# Density and volume per atom across crystals that contain iron

For 8 crystals that contain iron, we calculated the density and volume per atom with PBE, using the unnamed code, and collect the results here. No calculation is needed for the mean atomic mass, which the formula fixes.

```
crystal,structure,mean atomic mass (u),density (g/cm³),volume per atom (Å³)
MnFe2N2,P-3m1,38.93,7.3,8.80
NbFe2N3,P6/mmm,41.10,5.3,12.77
FeSi,CsCl type,41.97,6.6,10.50
Al3FeCo2,P4/mmm,42.44,6.0,11.67
Al4FeCo3,P4/mmm,42.57,6.1,11.64
Fe3Co2,P-3m1,57.08,8.9,10.63
FeNi2,fluorite,57.74,7.3,13.22
FePt3,P6/mmm,160.27,13.9,19.10
```

Of all entries, FePt3 has the largest volume per atom, at 19.10 Å³, and MnFe2N2 the smallest, at 8.80 Å³. Broadly, a higher mean atomic mass goes with a larger volume per atom in this set. Compare Fe3Co2 and NbFe2N3: Fe3Co2 has the higher mean atomic mass, 57.08 u against 41.10 u, yet its volume per atom of 10.63 Å³ is smaller than the 12.77 Å³ found for NbFe2N3.